Crystals that contain copper: mean nearest-neighbour distance and formation energy

The workflow computed mean nearest-neighbour distance and formation energy for 15 crystals that contain copper. It used PBEsol as the method and SIESTA 5.4.2 as the program. The results are collected in the following table.

```
crystal      structure  mean nearest-neighbour distance (Å)  formation energy (eV/atom)
CuSn2Pb2          Ccc2                                 2.82                        0.09
Cu7Rh            Fm-3m                                 2.54                        0.02
CuAu7            Fm-3m                                 2.86                        0.01
Cu3AuSn4          C2/m                                 2.60                       -0.03
Al7GaCu4           R3m                                 2.49                       -0.10
CuS               C2/c                                 2.29                       -0.15
TlCu2S2         I4/mmm                                 2.53                       -0.29
ZnCu2SiSe3S         P1                                 2.27                       -0.37
ZnCuS2            P3m1                                 2.28                       -0.40
GaCu2BS4         I-42m                                 2.08                       -0.57
Cu2SnO4          I-42m                                 1.96                       -0.74
ScGaCu2S4        I-42m                                 2.31                       -0.96
Zn2CuGeO4          R3m                                 1.96                       -1.11
FeCuP2O7            C2                                 1.63                       -1.77
Ba2LuCu3O7        Pmmm                                 2.07                       -1.98
```

For CuSn2Pb2, the formation energy is 0.09 eV/atom. No other crystal in the table reaches this value. At the other end, Ba2LuCu3O7 has the lowest formation energy, -1.98 eV/atom. Sorting by mean nearest-neighbour distance gives a rough picture of the formation energy. Crystals with a larger mean nearest-neighbour distance mostly also have a higher formation energy. Compare ScGaCu2S4 with ZnCu2SiSe3S. The mean nearest-neighbour distance is 2.31 Å for ScGaCu2S4 and 2.27 Å for ZnCu2SiSe3S, so it is larger for ScGaCu2S4. The formation energy is -0.96 eV/atom for ScGaCu2S4 and -0.37 eV/atom for ZnCu2SiSe3S, which is lower for ScGaCu2S4. The mean nearest-neighbour distance is almost equal for GaCu2BS4 (2.08 Å) and Ba2LuCu3O7 (2.07 Å). The formation energy, however, is -0.57 eV/atom for the first and -1.98 eV/atom for the second. Averaged over the 4 crystals that contain oxygen, the formation energy is -1.40 eV/atom. Averaged over the others, it is -0.25 eV/atom.